Results: shear modulus and entropy at 298 K for crystals of space group Pm-3m that contain fluorine

Below are the shear modulus and entropy at 298 K for 16 crystals of space group Pm-3m that contain fluorine. All values are my own calculations, done with PBEsol in VASP.

```
crystal	shear modulus (GPa)	entropy at 298 K (J/(K·mol of atoms))
Ca3CdF8	38.8	24.24
Sr3CaF8	35.6	26.42
CaCd3F8	33.7	26.55
BaSr3F8	31.8	28.61
Sr3PbF8	31.5	29.43
CaPb3F8	27.4	33.23
Cd3PbF8	26.7	30.24
SrPb3F8	26.2	34.24
Ba3PbF8	25.1	33.19
CdPb3F8	25.1	34.60
BaPb3F8	24.4	35.91
RbK3F4	17.0	35.56
Rb3KF4	15.3	39.06
CsK3F4	14.9	39.67
Cs3RbF4	11.6	45.58
Cs4HF3	10.3	43.90
```

On the whole, the shear modulus is lower where the entropy at 298 K is higher. SrPb3F8 and Ba3PbF8 go against this. SrPb3F8 has the higher entropy at 298 K of the two, 34.24 J/(K·mol of atoms) compared with 33.19 J/(K·mol of atoms), but its shear modulus, 26.2 GPa, is higher than the 25.1 GPa of Ba3PbF8. Ca3CdF8 has the highest shear modulus in the table, 38.8 GPa, and Cs4HF3 has the lowest shear modulus, 10.3 GPa.